Calculations with r2SCAN in GPAW 26.7.0 supplied the band gaps for the 8 crystals that contain sulfur listed here. Before these calculations, the structures were relaxed with a different method, PBE+D3(BJ). The mean atomic mass is included for reference. It depends only on the formula and not on any calculation.

```
crystal           mean atomic mass (u)  band gap (eV)
MoS2 (P6_3/mmc)                  53.36           0.87
ZrSeS (P3m1)                     67.42           0.72
MoSeS (P-3m1)                    68.99           0.67
Mo2TeSeS2 (P3m1)                 77.10           0.34
WSnSe2S2 (P3m1)                  87.44           0.00
Nb4Se7S (P3m1)                   79.71           0.00
TaSnSeS3 (P3m1)                  79.14           0.00
TaWSeS3 (P3m1)                   89.99           0.00
```

Crystals with a higher mean atomic mass tend, on the whole, to have a smaller band gap. A mean band gap of 0.63 eV is found for the 3 entries that contain molybdenum, compared with 0.14 eV for the rest.